## Single layers: electron affinity, mean nearest-neighbour distance and effective electron mass

Calculations with PBE in Quantum ESPRESSO gave the electron affinity, mean nearest-neighbour distance and effective electron mass of 6 single layers. The table below shows the results.

```
crystal  electron affinity (eV)  mean nearest-neighbour distance (Å)  electron mass (mₑ)
HgCl2                     5.261                                 2.55                 0.7
CdI2                      3.943                                 3.04                 0.5
HgI2                      4.434                                 2.86                 0.5
MgCl2                     2.310                                 2.53                 0.4
TlI                       2.609                                 3.34                 0.3
GaN                       3.124                                 1.85                 0.2
```

- HgCl2 has the largest effective electron mass in the table (0.7 mₑ). The smallest belongs to GaN (0.2 mₑ).
- The table shows a tendency. The larger the electron affinity, the larger the effective electron mass, in most cases.
- GaN and MgCl2 are an exception. GaN has the larger electron affinity (3.124 eV against 2.310 eV). Yet its effective electron mass is smaller, at 0.2 mₑ against 0.4 mₑ.